**Crystals that contain molybdenum compared by net spin moment per atom, density and volume per atom**

For 6 crystals that contain molybdenum we computed the net spin moment per atom, density and volume per atom at the PW91 level in SIESTA. The results are given in the following table. The mean atomic mass needs no calculation of this kind, since the formula fixes it.

| crystal | mean atomic mass (u) | net moment per atom (μB) | density (g/cm³) | volume per atom (Å³) |
|---|---|---|---|---|
| BaMoP2O8 (C2/m) | 35 | 0.2 | 4.037 | 14.51 |
| BaMoAsPO8 (Cm) | 39 | 0.2 | 4.306 | 15.01 |
| BaMoAs2O8 (C2/m) | 43 | 0.1 | 4.529 | 15.61 |
| Sr2TiMoS6 (I4/m) | 51 | 0.1 | 3.959 | 21.45 |
| CoMoSi (half-Heusler) | 61 | 0.3 | 7.094 | 14.28 |
| Zn12WMo (R-3m) | 76 | 0.0 | 7.833 | 16.12 |

Crystals with a larger net spin moment per atom tend to have a smaller volume per atom, though not in every case. For Sr2TiMoS6 against Zn12WMo it works the other way: the larger net spin moment per atom belongs to Sr2TiMoS6 (0.1 μB against 0.0 μB), but the volume per atom of Sr2TiMoS6 is larger (21.45 Å³ against 16.12 Å³). Of all the crystals listed, CoMoSi has the largest net spin moment per atom at 0.3 μB, while Zn12WMo has the smallest at 0.0 μB.